# Summary of minimum direct gaps across crystals that contain phosphorus

I've put the minimum direct gaps of 14 crystals that contain phosphorus into the table below. The figures come from LAK calculations run in VASP 6.6.1. Bear in mind that the structures were relaxed with a different method, r2SCAN, before these runs. Unlike the other values, the mean atomic mass does not depend on the calculations, only on the formula.

```
crystal,minimum direct gap (eV),mean atomic mass (u)
GaInP2 (Pmn2_1),2.001,62
Ga4As2PN (I-4),1.192,59
In8As5P3 (P2),0.903,87
Al4Sb3P (R3m),0.882,63
In4GeP2Te (I-42m),0.669,90
GaInP2 (P3m1),1.498,62
Ga3PN2 (R3),0.888,45
GaP (zinc blende),2.943,50
Al2GaIn2P5 (R3m),1.996,51
Al2PN (P3m1),0.289,25
HgP4 (P2_1/c),1.204,65
Si5GeP8 (Pm),0.593,33
In8As5P3 (Amm2),0.875,87
Al3AsPN (Imm2),1.108,33
```

I can't see any clear relation between mean atomic mass and minimum direct gap in this table. Compare GaInP2 (Pmn2_1) and Al4Sb3P: nearly equal in mean atomic mass (62 u, 63 u), yet clearly apart in minimum direct gap (2.001 eV, 0.882 eV). If you take the 6 crystals that contain gallium, their mean minimum direct gap comes to 1.753 eV, against 0.815 eV for the remainder.